Oxygen vacancies: outward shift of the neighbours and gap between filled and empty levels

I ran rVV10 calculations in the unnamed code for 12 oxygen vacancies. The table gives their outward shift of the neighbours and gap between filled and empty levels.

```
crystal    crystal structure                                                     defect  mean outward shift of neighbours (Å)  gap between filled and empty levels (eV)
MgGeSn2O4                 Pm  O vacancy (next to 1 Ge, 2 Mg and 1 Sn), cell of 31 atoms                                 0.056                                     0.519
HgO                     Pnma                                O vacancy, cell of 31 atoms                                −0.281                                     1.220
Sn2O3                   C2/m                  O vacancy (site 1 of 3), cell of 29 atoms                                 0.083                                     0.676
PbO                     Pbcm                                O vacancy, cell of 31 atoms                                −0.059                                     0.593
Bi2SeO5                 Aem2                  O vacancy (site 1 of 6), cell of 31 atoms                                −0.316                                     1.306
SnPbO2                 I-4m2                  O vacancy (site 3 of 4), cell of 31 atoms                                 0.154                                     0.000
MgH2O2                 P-3m1                                O vacancy, cell of 44 atoms                                −0.934                                     4.301
MoO3                  P2_1/m                  O vacancy (site 2 of 3), cell of 31 atoms                                 0.009                                     0.000
CrO3                    Ama2                  O vacancy (site 1 of 3), cell of 31 atoms                                 1.213                                     0.125
WMoO6                     Pm                  O vacancy (site 1 of 6), cell of 31 atoms                                 0.443                                     0.000
Cu2SO4                  Fddd                                O vacancy, cell of 27 atoms                                −0.285                                     1.080
GeSnO2                P4/nmm                 O vacancy (next to 4 Ge), cell of 31 atoms                                −0.004                                     0.284
```

Outward shift of the neighbours and gap between filled and empty levels mostly move in opposite directions. Where the outward shift of the neighbours is larger, the gap between filled and empty levels is usually smaller. Against this, the O vacancy in Sn2O3 has a larger outward shift of the neighbours than the O vacancy in GeSnO2 (0.083 Å against −0.004 Å). Its gap between filled and empty levels, 0.676 eV, is larger than that of the O vacancy in GeSnO2, 0.284 eV. Likewise, the O vacancy in CrO3 and the O vacancy in SnPbO2 do not follow it. For outward shift of the neighbours, the O vacancy in CrO3 comes out at 1.213 Å and the O vacancy in SnPbO2 at 0.154 Å, so the O vacancy in CrO3 has the larger outward shift of the neighbours. For gap between filled and empty levels, the O vacancy in CrO3 gives 0.125 eV and the O vacancy in SnPbO2 gives 0.000 eV, so the gap between filled and empty levels of the O vacancy in CrO3 is larger.